Point defects in crystals that contain zinc: calculated distance to the site's neighbours and change in volume per atom

The values in the table below are the distance to the site's neighbours and change in volume per atom of 11 point defects in crystals that contain zinc, calculated with PET-OMat-S using UPET.

```
crystal,crystal structure,defect,mean distance to neighbours (Å),change in volume (%)
MgZnTe2,Cm,25% Ag,2.7949,-0.88
MgZnCdO3,Cm,"Li-doped, cell of 36 atoms",2.0300,-0.45
Zn5CdO6,P3m1,"Al-doped, cell of 48 atoms",1.8233,-0.30
ZnCdTeSe,P3m1,12.5% Sb,2.7134,-0.22
Zn2CdO3,P3m1,"Fe-doped, cell of 36 atoms",1.9729,-0.13
TiZn3AgP4,P-43m,"S-doped, cell of 36 atoms",2.5581,0.16
ZnHgS2,P3m1,"Cd-doped, cell of 36 atoms",2.5782,1.42
ZnGa2O4,spinel,"Ge-doped, cell of 28 atoms",2.1188,2.74
Mg3ZnO4,Cm,12.5% F,2.2417,4.34
ZnFe2Ni3,P4/mmm,16.7% Pt,2.6750,4.60
MgZnO2,P3m1,12.5% La,2.2512,4.93
```

In this set of crystals, knowing the distance to the site's neighbours tells you little about the change in volume per atom.